I used LAMMPS 22 Jul 2025 with rigid-ion Morse to calculate the maximum zone-centre phonon frequency without LO shift, mean nearest-neighbour distance and elastic constant C33 of the 12 crystals of space group P3m1 in this table.

| crystal | max. phonon at Γ, no LO shift (cm⁻¹) | mean nearest-neighbour distance (Å) | C33 (GPa) |
|---|---|---|---|
| Zn5CoO6 | 657.16 | 1.9643 | 169 |
| Mg4SiGeO8 | 886.68 | 1.7793 | 312 |
| MgZn2O3 | 683.78 | 1.9655 | 227 |
| CaZn2O3 | 705.04 | 1.9954 | 231 |
| Zn5NiO6 | 658.97 | 1.9635 | 172 |
| CaZn3O4 | 698.95 | 1.9800 | 202 |
| Zn4SiGeO8 | 896.44 | 1.7671 | 339 |
| Mg4SiSnO8 | 887.65 | 1.8303 | 263 |
| Mg3Co5O8 | 668.24 | 1.9825 | 127 |
| Mg4GeSnO8 | 880.07 | 1.8704 | 271 |
| Mg4TiSiO8 | 879.75 | 1.7961 | 297 |
| Mg5CoO6 | 684.03 | 1.9850 | 115 |

On the whole, the maximum zone-centre phonon frequency without LO shift is higher where the elastic constant C33 is higher. One pair that does not fit is Zn5NiO6 (elastic constant C33 172 GPa, maximum zone-centre phonon frequency without LO shift 658.97 cm⁻¹) and Mg5CoO6 (elastic constant C33 115 GPa, maximum zone-centre phonon frequency without LO shift 684.03 cm⁻¹). The elastic constant C33 of Zn5NiO6 is higher, and still its maximum zone-centre phonon frequency without LO shift is lower. I see the same break in the pattern for Mg4TiSiO8 compared with Mg4SiSnO8. Mg4TiSiO8 has a higher elastic constant C33, 297 GPa to 263 GPa, while its maximum zone-centre phonon frequency without LO shift (879.75 cm⁻¹) is lower than that of Mg4SiSnO8 (887.65 cm⁻¹).